## Ionisation energy and band gap of films that contain sulfur

The table lists the ionisation energy and band gap of 10 films that contain sulfur, calculated with TPSS in VASP. Before these calculations, all structures had been relaxed with PBEsol.

```
crystal         crystal structure                   film  ionisation energy (eV)  band gap (eV)
MgZn3SeS3(010)                 Cm                  5.8 Å                     6.1           2.99
MgCd2S3(11-20)               P3m1                  8.2 Å                     6.2           2.37
Zn2SeS(11-20)                 R3m                  5.8 Å                     5.8           2.25
ZnCd2SeS2(100)              I-4m2                  4.1 Å                     5.6           2.16
Ti2SO3(001)                     –  9 Å, S at the surface                     7.3           2.08
BiS2(001)                    C2/m                 13.2 Å                     4.9           1.25
CdHg2S3(11-20)               P3m1                  8.3 Å                     5.7           1.15
Pb3SeS2(10-10)              P-3m1                  7.3 Å                     5.1           1.07
In2TeS(110)                Pmn2_1                  7.8 Å                     5.4           0.87
Ge2TeS(010)                    Cm                 11.9 Å                     4.8           0.75
```

The band gap mostly rises with the ionisation energy: a higher ionisation energy tends to mean a larger band gap. Ti2SO3(001) and MgZn3SeS3(010) run against this: Ti2SO3(001) has the higher ionisation energy (7.3 eV against 6.1 eV), yet its band gap is smaller (2.08 eV against 2.99 eV).

The tendency also fails for In2TeS(110) and BiS2(001): with 5.4 eV against 4.9 eV, In2TeS(110) has a higher ionisation energy, while its band gap of 0.87 eV is smaller than BiS2(001)'s 1.25 eV. The 3 crystals that contain zinc have a mean band gap of 2.47 eV, the others one of 1.36 eV.